**Table: ionisation energy, electron affinity and minimum direct gap of films that contain phosphorus**

The table below gives the ionisation energy, electron affinity and minimum direct gap of 10 films that contain phosphorus, all calculated with HSE06@PBE in GPAW. The crystal structures themselves come from an earlier relaxation with PBEsol.

```
crystal         crystal structure    film  ionisation energy (eV)  electron affinity (eV)  minimum direct gap (eV)
Ga5As3P2(100)                Imm2   3.9 Å                     5.8                     3.4                      2.3
GaIn4P5(100)                 Imm2   4.1 Å                     5.8                     3.5                      2.4
Ga2AsP(010)                    Cm  11.7 Å                     5.6                     3.7                      2.3
AlP(11-20)               wurtzite   7.7 Å                     6.3                     3.7                      2.6
Ga3As2P(100)                 Imm2   7.9 Å                     5.5                     3.7                      1.9
GaInAsP(010)                   Pm  14.2 Å                     5.4                     3.8                      1.6
AlIn3P4(11-20)               P3m1   6.1 Å                     6.0                     4.1                      1.9
GaInP2(11-20)                P3m1   6.0 Å                     5.9                     4.2                      2.1
Al2InAsP2(100)               Imm2   6.0 Å                     5.8                     4.7                      1.4
Ga5AsP4(010)                   Cm   5.8 Å                     5.7                     4.7                      1.5
```

On the whole, crystals with a larger electron affinity have a smaller minimum direct gap, though not without exceptions. AlP(11-20) has a larger electron affinity than Ga5As3P2(100) (3.7 eV against 3.4 eV), but its minimum direct gap, 2.6 eV, is larger than that of Ga5As3P2(100), 2.3 eV.